# Table of crystals that contain thorium with elastic constant C13, elastic constant C33 and volume per atom

The table below lists the elastic constant C13, elastic constant C33 and volume per atom of 11 crystals that contain thorium, all calculated with MACE-MPA-0 in MACE 0.3.16.

| crystal | structure | C13 (GPa) | C33 (GPa) | volume per atom (Å³) |
|---|---|---|---|---|
| Th2Cu | I4/mcm | 49.25 | 83.7 | 26.1 |
| Th2AlH4 | I4/mcm | 59.84 | 224.7 | 13.5 |
| Th2InH4 | I4/mcm | 64.81 | 198.8 | 14.2 |
| Th2SbIO2 | P4mm | 92.69 | 189.3 | 21.7 |
| Th2AsIO2 | P4mm | 67.91 | 197.3 | 21.1 |
| ThPt3 | P6_3/mmc | 128.19 | 223.3 | 19.2 |
| ThSiO4 | I4_1/amd | 113.12 | 386.1 | 13.8 |
| Th2AlAu3 | P-6m2 | 75.75 | 97.3 | 23.1 |
| ThInIr | P-62m | 107.50 | 163.2 | 22.9 |
| Th2BiIO2 | P4mm | 41.07 | 40.2 | 22.5 |
| Th2GaH4 | I4/mcm | 59.69 | 202.4 | 13.4 |

If you sort by elastic constant C33, ThSiO4 comes out on top with 386.1 GPa and Th2BiIO2 at the bottom with 40.2 GPa. On the whole, elastic constant C33 and volume per atom move in opposite directions here. Where the elastic constant C33 is higher, the volume per atom is usually smaller.

Compare ThSiO4 with Th2GaH4. Although ThSiO4 has the higher elastic constant C33, 386.1 GPa against 202.4 GPa, its volume per atom of 13.8 Å³ is larger than that of Th2GaH4, 13.4 Å³. Likewise, Th2AlAu3 does not follow the pattern when compared with Th2BiIO2. Its elastic constant C33 is higher, at 97.3 GPa against 40.2 GPa, while its volume per atom, at 23.1 Å³, is larger than that of Th2BiIO2, which is 22.5 Å³. The elastic constant C33 drops step by step along Th2AlH4 224.7 GPa, Th2GaH4 202.4 GPa, Th2InH4 198.8 GPa, where only one element changes down a single group. Although Th2InH4 and Th2AsIO2 nearly match in elastic constant C33 (198.8 GPa, 197.3 GPa), their volume per atom values of 14.2 Å³ and 21.1 Å³ are clearly apart.